Poisson's ratio, longitudinal speed of sound and elastic constant C44 across crystals of space group P-6m2

Below are the Poisson's ratio, longitudinal speed of sound and elastic constant C44 of 15 crystals of space group P-6m2, each calculated with PBEsol using GPAW.

| crystal | Poisson's ratio | longitudinal speed of sound (km/s) | C44 (GPa) |
|---|---|---|---|
| Al2CuAg | 0.336 | 5.196 | 38 |
| Y4As2Se3 | 0.331 | 4.224 | 17 |
| TiTaSi2 | 0.327 | 5.759 | 124 |
| RbSn2AsBr2 | 0.321 | 3.107 | 19 |
| KSn2AsBr2 | 0.318 | 3.196 | 19 |
| TaNbC2 | 0.315 | 6.521 | 67 |
| LuY2ScO6 | 0.309 | 6.470 | 76 |
| Al2CuIr | 0.301 | 5.280 | 68 |
| NiIrRu2 | 0.298 | 5.968 | 111 |
| Ba2AuPtAs2 | 0.292 | 3.586 | 29 |
| CaLiGa | 0.290 | 4.052 | 10 |
| TaMoC2 | 0.263 | 7.118 | 174 |
| ZrHf3N4 | 0.242 | 6.468 | 142 |
| TaW2C3 | 0.236 | 6.727 | 234 |
| LaAlGa | 0.206 | 4.975 | 57 |

Where the longitudinal speed of sound is higher, the elastic constant C44 is usually higher too. Compare TaNbC2 with TiTaSi2: TaNbC2 has the higher longitudinal speed of sound (6.521 km/s versus 5.759 km/s), but an elastic constant C44 (67 GPa) that is lower than that of TiTaSi2 (124 GPa). Of all entries, TaW2C3 shows the highest elastic constant C44, 234 GPa. At the other end is CaLiGa, with 10 GPa.